Here are 8 elemental crystals. For each one the table gives the Fermi velocity, mean nearest-neighbour distance and density. These are calculated values, from WC runs in GPAW.

```
crystal     mean Fermi velocity (×10⁵ m/s)  mean nearest-neighbour distance (Å)  density (g/cm³)
Ni (hcp)                              1.98                                 2.46              9.3
Ta (hcp)                              4.95                                 2.88             16.5
Fe (bcc)                              4.16                                 2.43              8.4
Nb (hcp)                              4.87                                 2.84              8.5
Bi (Pm-3m)                           17.15                                 3.22             10.4
Hf (hcp)                              3.51                                 3.10             13.6
V (hcp)                               3.21                                 2.59              6.3
Lu (hcp)                              3.05                                 3.34             10.6
```

Compare the mean nearest-neighbour distance with the density. In most cases the crystal whose mean nearest-neighbour distance is larger also has the higher density. Bi is an exception. Its mean nearest-neighbour distance is larger than that of Ta (3.22 Å against 2.88 Å). Yet its density is lower: 10.4 g/cm³ against 16.5 g/cm³. Of all the crystals here, Ta has the highest density: 16.5 g/cm³. At the other end sits V, with 6.3 g/cm³.